The table lists the product of resistivity and mean free path and mean nearest-neighbour distance of 12 crystals of the Cu3Au type, calculated with PBE in VASP 6.6.1.

```
crystal,resistivity × mean free path (×10⁻¹⁶ Ω m²),mean nearest-neighbour distance (Å)
Ca3Ag,22.462,3.5797
Ti3Al,12.656,2.8611
Rh3Ir,3.639,2.7144
ZrHg3,11.257,3.1503
NiRh3,4.686,2.6687
LuAl3,12.418,2.9641
FePt3,8.053,2.7632
CoTc3,5.320,2.6647
Zn3Au,8.296,2.8007
RhIr3,3.896,2.7296
Ag3Ge,9.748,2.9358
Al3Cu,6.109,2.7782
```

Crystals with a larger product of resistivity and mean free path tend to have a larger mean nearest-neighbour distance. Counter to this, Ti3Al combines a larger product of resistivity and mean free path than ZrHg3 (12.656 ×10⁻¹⁶ Ω m² against 11.257 ×10⁻¹⁶ Ω m²) with a smaller mean nearest-neighbour distance (2.8611 Å against 3.1503 Å). A further exception is CoTc3. Its product of resistivity and mean free path of 5.320 ×10⁻¹⁶ Ω m² is larger than the 3.639 ×10⁻¹⁶ Ω m² of Rh3Ir, yet its mean nearest-neighbour distance of 2.6647 Å is smaller than the 2.7144 Å of Rh3Ir. Of the crystals listed, Ca3Ag has the largest mean nearest-neighbour distance (3.5797 Å) and CoTc3 the smallest (2.6647 Å).